Here are 6 crystals of the CsCl type. We calculated their formation energy, elastic constant C11, lattice parameter a and elastic constant C12 with revPBE, using SIESTA 5.4.2.

```json
[
  {"crystal": "TaNb", "formation energy (eV/atom)": 0.00, "C11 (GPa)": 255.7, "a (Å)": 3.330, "C12 (GPa)": 148.83},
  {"crystal": "WMo", "formation energy (eV/atom)": -0.02, "C11 (GPa)": 493.4, "a (Å)": 3.185, "C12 (GPa)": 179.22},
  {"crystal": "YZn", "formation energy (eV/atom)": -0.40, "C11 (GPa)": 92.1, "a (Å)": 3.591, "C12 (GPa)": 53.01},
  {"crystal": "AlNi", "formation energy (eV/atom)": -0.66, "C11 (GPa)": 192.8, "a (Å)": 2.910, "C12 (GPa)": 125.79},
  {"crystal": "AlRu", "formation energy (eV/atom)": -0.67, "C11 (GPa)": 305.3, "a (Å)": 3.014, "C12 (GPa)": 141.95},
  {"crystal": "NaBr", "formation energy (eV/atom)": -1.57, "C11 (GPa)": 57.4, "a (Å)": 3.800, "C12 (GPa)": 0.00}
]
```

- For the formation energy, the two ends are TaNb at 0.00 eV/atom and NaBr at −1.57 eV/atom.
- Put the elastic constant C12 next to the formation energy. Mostly, when one goes up, so does the other.
- Here's an exception. The elastic constant C12 of AlRu, 141.95 GPa, is higher than the 53.01 GPa of YZn. Even so, the formation energy of AlRu is lower: −0.67 eV/atom, where YZn has −0.40 eV/atom.